Using VASP 6.6.1 with rev-vdW-DF2, we calculated the band gap and effective hole mass of 6 crystals of space group Cm. The table summarises these values. The crystal structures used here had been relaxed beforehand with PBEsol. Unlike the other columns, the mean atomic mass needs no calculation of the crystal. The formula fixes it.

| crystal | band gap (eV) | mean atomic mass (u) | hole mass (mₑ) |
|---|---|---|---|
| Ge3TeSeS | 0.32 | 76 | 0.07 |
| ScIn5N6 | 0.47 | 59 | 0.25 |
| Al2Ga2Se5S | 0.73 | 62 | 0.97 |
| Al2Ga2Se3S3 | 0.82 | 53 | 0.83 |
| Li2HgSnSe3S | 0.89 | 75 | 0.37 |
| NbVO5 | 1.65 | 32 | 2.13 |

NbVO5 has the largest band gap of the table, 1.65 eV. At the other end is Ge3TeSeS, with 0.32 eV. There is a general tendency for the band gap to be larger in crystals whose effective hole mass is larger. An exception appears with Al2Ga2Se5S and Li2HgSnSe3S. The band gap of Al2Ga2Se5S is smaller (0.73 eV, against 0.89 eV for Li2HgSnSe3S), even though Al2Ga2Se5S has the larger effective hole mass (0.97 mₑ, against 0.37 mₑ).